Given: the maximum atomic spin moment and density of states near the Fermi level of 12 crystals that contain cobalt, as calculated with PBEsol in GPAW 26.7.0. The structures had been relaxed beforehand with a different method, PBE. Only the mean atomic mass is taken from the formula. The calculations do not supply it.

| crystal | max. spin moment of an atom (μB) | mean atomic mass (u) | DOS within 0.2 eV of the Fermi level (states/eV per atom) |
|---|---|---|---|
| MnGaCo2 (Heusler) | 2.6 | 60.63 | 0.588 |
| LaCo2As2 (I4/mmm) | 0.8 | 81.32 | 0.619 |
| Ti3Co3Si2Ge (P-62m) | 0.0 | 49.91 | 0.764 |
| FeCo9 (P-6m2) | 2.3 | 58.62 | 0.946 |
| Fe3Co3Pt2 (P-4m2) | 2.7 | 91.81 | 0.996 |
| Co3NiCu2 (Cm) | 1.7 | 60.43 | 1.009 |
| MnFeCo3Pt3 (P4mm) | 3.3 | 109.10 | 1.018 |
| CoCu (WC type) | 1.7 | 61.24 | 1.036 |
| InCoAu2Sn (P3m1) | 1.6 | 137.28 | 1.066 |
| FeCoNi2 (I-4m2) | 2.7 | 58.04 | 1.067 |
| Ti2Nb2Co5Ni (P4/mmm) | 1.1 | 63.49 | 1.113 |
| Ti6CoCu (P-6m2) | 0.0 | 51.21 | 1.387 |

At 1.387 states/eV per atom, the density of states near the Fermi level of Ti6CoCu is the highest. At 0.588 states/eV per atom, that of MnGaCo2 is the lowest. Across this table, maximum atomic spin moment and density of states near the Fermi level vary without a clear connection. For the 3 crystals that contain copper, the mean density of states near the Fermi level is 1.144 states/eV per atom. For the rest it is 0.909 states/eV per atom.

These results say nothing about whether each crystal can be made. Some exist only on paper.